This table gives calculated values of the work function and surface energy for 8 films that contain nickel. All calculations were carried out with LDA in GPAW.

| crystal | crystal structure | film | work function (eV) | surface energy (J/m²) |
|---|---|---|---|---|
| NiSi(001) | Pnma | 5.5 Å | 4.492 | 2.16 |
| NbNiSi(110) | half-Heusler | 3.9 Å | 4.597 | 2.37 |
| Ti2Ni2SiGe(100) | Pmn2_1 | 5.5 Å | 4.777 | 2.79 |
| NiPtGe2(010) | Pmc2_1 | 5.9 Å | 4.987 | 2.03 |
| Ni2SiGe(010) | P2_1/m | 8.4 Å | 5.004 | 2.05 |
| NiGe(010) | Pnma | 3.4 Å | 5.066 | 1.62 |
| NiCu(10-10) | R-3m | 4.9 Å | 5.139 | 2.57 |
| Co3NiSi2(010) | P2_1/m | 5.5 Å | 5.227 | 2.81 |

The surface energy and the work function do not appear to be related in any clear way for these crystals. At the top of the range for work function is Co3NiSi2(010), with 5.227 eV. At the bottom is NiSi(001), with 4.492 eV. Averaged over the 5 crystals that contain silicon, the work function is 4.819 eV. The remaining crystals average 5.064 eV.